Each of the 8 platinum-doped crystals that contain iridium in this table comes with its change in volume per atom, density of states near the Fermi level and distance to the site's neighbours, as calculated with r2SCAN in the unnamed plane-wave code.

| crystal | crystal structure | defect | change in volume (%) | DOS within 0.4 eV of the Fermi level (states/eV per atom) | mean distance to neighbours (Å) |
|---|---|---|---|---|---|
| Ti3Ir | Pm-3n | Pt-doped, cell of 32 atoms | 0.21 | 1.2 | 2.81 |
| IrSn2 | fluorite | Pt-doped, cell of 24 atoms | 0.60 | 0.4 | 2.79 |
| Ir3W | P6_3/mmc | Pt-doped, cell of 24 atoms | 0.30 | 0.6 | 2.75 |
| Ir3Mo | P6_3/mmc | Pt-doped, cell of 24 atoms | 0.30 | 0.6 | 2.75 |
| VIr | P4/mmm | Pt-doped, cell of 32 atoms | 0.19 | 1.0 | 2.71 |
| VIr3 | Cu3Au type | Pt-doped, cell of 32 atoms | 0.21 | 0.6 | 2.71 |
| IrGe4 | P3_121 | Pt-doped, cell of 30 atoms | 0.37 | 0.2 | 2.61 |
| LaIrSi3 | I4mm | Pt-doped, cell of 25 atoms | 0.25 | 0.3 | 2.44 |

Pt-doped Ti3Ir has the highest density of states near the Fermi level in the table, at 1.2 states/eV per atom, and Pt-doped IrGe4 the lowest, at 0.2 states/eV per atom. Here density of states near the Fermi level and change in volume per atom pull in opposite directions. Where the density of states near the Fermi level is higher, the change in volume per atom is usually smaller. Not every crystal fits. Pt-doped Ir3W has a density of states near the Fermi level of 0.6 states/eV per atom and Pt-doped LaIrSi3 one of 0.3 states/eV per atom, so the density of states near the Fermi level of Pt-doped Ir3W is higher. Yet the change in volume per atom of Pt-doped Ir3W is larger: 0.30 % against 0.25 %.